### Minimum direct gap and volume per atom across crystals of four elements

Using vdW-DF-cx as implemented in SIESTA, we obtain the minimum direct gap and volume per atom of 8 crystals of four elements, shown in the table.

| crystal | structure | minimum direct gap (eV) | volume per atom (Å³) |
|---|---|---|---|
| Sc2SiGeO7 | Cm | 4.65 | 12.0 |
| SrCaHf2O6 | P4/mmm | 3.73 | 13.8 |
| Cs2AgBiCl6 | Fm-3m | 2.72 | 31.3 |
| Cs2AgSbCl6 | Fm-3m | 2.33 | 30.4 |
| NaTl2RhF6 | Fm-3m | 1.74 | 15.3 |
| Ba2HfPbO6 | P4/mmm | 1.28 | 15.2 |
| NbAgSe2O7 | Cmcm | 1.21 | 13.7 |
| Mg4ZnCdAs4 | Pm | 0.51 | 21.2 |

No consistent trend links the minimum direct gap to the volume per atom among the crystals listed. The volume per atom ranges from 12.0 Å³ for Sc2SiGeO7 to 31.3 Å³ for Cs2AgBiCl6.